I ran HSE06+BSE calculations in VASP for 18 crystals that contain oxygen, and the table collects the resulting exciton binding energy and energy of the first bright exciton. All structures were first relaxed with r2SCAN, and the calculations start from those.

```
crystal,structure,binding energy of the lowest direct exciton (eV),first bright exciton (eV)
Sc2TiSnO7,Cm,1.485,4.603
Ba2CuO2F,R-3m,1.293,2.676
ScPO4,I4_1/amd,1.093,5.939
SeO2,P2_12_12_1,1.078,3.773
SrAl2Ge2O8,P-3,0.940,4.910
SrAlGaGe2O8,P3,0.844,4.555
Sc2SiSnO7,Cm,0.794,5.182
BeO,rock salt,0.750,9.754
Ta2O5,C2/m,0.709,4.039
HfO2,Pbcn,0.630,5.807
HfO2,P2_1/c,0.620,5.141
MgO,rock salt,0.615,5.979
LiAlO2,I4_1/amd,0.549,7.825
Mg6CdO7,I4/mmm,0.529,4.117
Ta2O5,C2/c,0.495,4.411
ZrGeO4,I4_1/a,0.490,5.434
Ba3In2O6,I4/mmm,0.443,2.232
ZrHfO4,P-4m2,0.423,5.413
```

Here the energy of the first bright exciton and the exciton binding energy appear to go their own ways. The largest exciton binding energy in the table belongs to Sc2TiSnO7, at 1.485 eV, and the smallest to ZrHfO4, at 0.423 eV. Splitting the table in two, I get a mean exciton binding energy of 1.124 eV for the 3 crystals that contain scandium and of 0.694 eV for the rest.